This data set lists the substitution energy, change in volume per atom and distance to the site's neighbours of 9 zinc-doped crystals, all calculated with PBEsol in VASP 6.6.1.

<table>
<tr><th>crystal</th><th>crystal structure</th><th>defect</th><th>substitution energy (eV)</th><th>change in volume (%)</th><th>mean distance to neighbours (Å)</th></tr>
<tr><td>InAlN2</td><td>R3m</td><td>Zn-doped, cell of 28 atoms</td><td>0.81</td><td>-2.26</td><td>2.0062</td></tr>
<tr><td>AlGaAg2Te4</td><td>I-4</td><td>Zn-doped, cell of 32 atoms</td><td>0.64</td><td>-0.49</td><td>2.6214</td></tr>
<tr><td>TiNbAl6</td><td>C2/m</td><td>Zn-doped, cell of 24 atoms</td><td>0.43</td><td>-0.32</td><td>2.7921</td></tr>
<tr><td>SnP</td><td>rock salt</td><td>Zn-doped, cell of 32 atoms</td><td>0.35</td><td>-1.78</td><td>2.6648</td></tr>
<tr><td>Al2In3Sb3As2</td><td>R3m</td><td>Zn-doped, cell of 30 atoms</td><td>0.30</td><td>-1.00</td><td>2.5918</td></tr>
<tr><td>Na3In2Ag</td><td>Fd-3m</td><td>Zn-doped, cell of 24 atoms</td><td>0.23</td><td>-0.16</td><td>2.8986</td></tr>
<tr><td>La3Al11</td><td>Immm</td><td>Zn-doped, cell of 28 atoms</td><td>0.12</td><td>-0.22</td><td>3.0609</td></tr>
<tr><td>BaSrAl8</td><td>C2/m</td><td>Zn-doped, cell of 30 atoms</td><td>-0.23</td><td>-0.57</td><td>2.6120</td></tr>
<tr><td>RbMnSb</td><td>P4/nmm</td><td>Zn-doped, −1.5% biaxial strain in the (001) plane, cell of 24 atoms</td><td>-0.35</td><td>-0.11</td><td>2.7360</td></tr>
</table>

Crystals with a larger distance to the site's neighbours mostly have a larger change in volume per atom as well, though not in every case. Not every pair follows the trend. Zn-doped SnP, whose distance to the site's neighbours is larger than that of Zn-doped BaSrAl8 (2.6648 Å versus 2.6120 Å), has a change in volume per atom of -1.78 %, which is smaller than the -0.57 % found for Zn-doped BaSrAl8. The change in volume per atom ranges from -2.26 % for Zn-doped InAlN2 to -0.11 % for Zn-doped RbMnSb. For all defects, the charge is zero and the energy is based on exchanging atoms with the pure elements.